# Computed volumes per atom for crystals that contain selenium

I calculated the volumes per atom of 11 crystals that contain selenium with rev-vdW-DF2 in CP2K, and the table below lists the results. I took the mean atomic mass from the formula, not from the calculations.

| crystal | mean atomic mass (u) | volume per atom (Å³) |
|---|---|---|
| Mo2SeS3 (P3m1) | 61.2 | 18.667 |
| LiZnPTeSe3 (P1) | 66.8 | 26.407 |
| HfTiSn2Se3S5 (Pm) | 71.7 | 23.374 |
| PtSnSe2S2 (Pm) | 89.3 | 22.293 |
| HgSe4S (Pmn2_1) | 91.4 | 32.411 |
| HfReSe2S2 (P3m1) | 97.8 | 21.054 |
| WSeS (P6_3mc) | 98.3 | 19.422 |
| GeSnTeSe (R3m) | 99.5 | 28.901 |
| Hf2WMoSe8 (Pmm2) | 105.7 | 22.882 |
| Cd3Pb3Se4S2 (P4mm) | 111.6 | 26.180 |
| ReW3Se8 (Pmm2) | 114.1 | 20.927 |

Of all rows, HgSe4S shows the largest volume per atom, at 32.411 Å³. The smallest volume per atom belongs to Mo2SeS3, at 18.667 Å³. I find no clear relation between the volume per atom and the mean atomic mass in this table. Taking only the 3 crystals that contain tungsten, I get a mean volume per atom of 21.077 Å³. The others give 24.911 Å³. Similar volume per atom, different mean atomic mass: LiZnPTeSe3 has 26.407 Å³ and 66.8 u, Cd3Pb3Se4S2 has 26.180 Å³ and 111.6 u.